Calculated electron affinity and ionisation energy for sheets that contain tin

r2SCAN calculations in the unnamed plane-wave code supplied the electron affinity and ionisation energy of the 12 sheets that contain tin in the following table.

```
crystal    electron affinity (eV)  ionisation energy (eV)
MgSn2O3                     2.571                   5.073
ZnSn2O3                     2.835                   5.261
SnBi2Te4                    4.285                   5.268
Sc2SnTe4                    4.516                   5.336
Sn2BrN                      4.678                   5.405
SnTeSe                      5.238                   5.618
PtSnSe2S2                   4.797                   5.775
SnSe2                       5.234                   6.363
Ti3SnS8                     6.368                   6.477
SnSeS                       5.296                   6.511
ZrSnSe2S2                   6.202                   6.548
SnS2                        5.166                   7.136
```

On the whole, the electron affinity is larger where the ionisation energy is higher. The tendency fails for SnS2 relative to Ti3SnS8: the ionisation energy is higher for SnS2 (7.136 eV, as against 6.477 eV), whereas the electron affinity is smaller (5.166 eV, as against 6.368 eV).